We calculated the density, formation energy and Fermi velocity of 6 crystals that contain tellurium at the vdW-DF-cx level with SIESTA 5.4.2. The values are listed in the table below.

| crystal | density (g/cm³) | formation energy (eV/atom) | mean Fermi velocity (×10⁵ m/s) |
|---|---|---|---|
| HgPbTe2 (R-3m) | 8.9 | −0.250 | 6.052 |
| HgZnTe2 (R-3m) | 8.4 | −0.140 | 6.036 |
| HgSnTeSe (P4/mmm) | 8.0 | −0.343 | 6.684 |
| ZnCdTe2 (R-3m) | 7.0 | −0.200 | 5.321 |
| CdSnTeSe (P4/mmm) | 6.7 | −0.385 | 6.798 |
| AgInTe2 (R3m) | 5.9 | −0.078 | 3.521 |

On the whole, the Fermi velocity tends to be lower where the formation energy is higher. HgZnTe2 and ZnCdTe2 depart from this trend: HgZnTe2 has the higher formation energy (−0.140 eV/atom against −0.200 eV/atom), yet its Fermi velocity is higher (6.036 ×10⁵ m/s against 5.321 ×10⁵ m/s). The mean Fermi velocity is 6.257 ×10⁵ m/s for the 3 crystals that contain mercury and 5.213 ×10⁵ m/s for those that do not. Across the table, the Fermi velocity is highest for CdSnTeSe (6.798 ×10⁵ m/s) and lowest for AgInTe2 (3.521 ×10⁵ m/s).